### Table of volume per atom, estimated Vickers hardness and Debye temperature for crystals of space group I-4m2

The table lists 9 crystals of space group I-4m2 with their volume per atom, estimated Vickers hardness and Debye temperature. We calculate all values with SevenNet-l3i5 in SevenNet.

| crystal | volume per atom (Å³) | estimated Vickers hardness (GPa) | elastic Debye temperature (K) |
|---|---|---|---|
| AlGa2N3 | 11.4 | 14.6 | 643.15 |
| Al3P2N | 16.3 | 6.6 | 531.90 |
| Si9C | 18.3 | 7.2 | 561.59 |
| AlGa2P3 | 20.8 | 6.0 | 411.01 |
| AlGa2As3 | 23.8 | 4.5 | 294.27 |
| AlGa4SbAs4 | 24.9 | 4.1 | 270.46 |
| Al2GaSbAs2 | 26.1 | 4.0 | 283.56 |
| In3SbP2 | 29.7 | 3.6 | 235.43 |
| AlGa2Sb3 | 29.7 | 2.6 | 198.66 |

The Debye temperature and the estimated Vickers hardness tend to rise together. A higher Debye temperature usually goes with a higher estimated Vickers hardness. An exception is Al2GaSbAs2 against AlGa4SbAs4. Its Debye temperature is higher (283.56 K against 270.46 K), yet its estimated Vickers hardness is lower (4.0 GPa against 4.1 GPa). At the top of the estimated Vickers hardness scale stands AlGa2N3, with 14.6 GPa. At the bottom stands AlGa2Sb3, with 2.6 GPa.